### Table: volume per atom and heat capacity at 300 K of crystals that contain lithium

Calculated volume per atom and heat capacity at 300 K for 9 crystals that contain lithium are tabulated here. Method: PET-OMAD-S, program: UPET.

| crystal | volume per atom (Å³) | isobaric heat capacity at 300 K (J/(K·mol of atoms)) |
|---|---|---|
| LiAl (Fd-3m) | 15.763 | 22.4 |
| LiMg7 (P-6m2) | 21.942 | 24.1 |
| LiPt2 (cubic Laves) | 16.500 | 23.8 |
| LiMgRhSn (F-43m) | 15.919 | 23.1 |
| Li2AgAu (Heusler) | 14.567 | 23.2 |
| LiZnN (half-Heusler) | 9.532 | 19.5 |
| Li2GaInTe4 (I-4) | 30.850 | 23.5 |
| Li3Sb (Fm-3m) | 17.045 | 23.1 |
| LiIO3 (P6_3) | 12.625 | 20.3 |

Crystals with a larger volume per atom mostly have a higher heat capacity at 300 K. LiMgRhSn and Li2AgAu run against this: LiMgRhSn has the larger volume per atom (15.919 Å³ against 14.567 Å³), yet its heat capacity at 300 K is lower, 23.1 J/(K·mol of atoms) against 23.2 J/(K·mol of atoms). Of all entries, LiMg7 has the highest heat capacity at 300 K at 24.1 J/(K·mol of atoms), while LiZnN has the lowest at 19.5 J/(K·mol of atoms).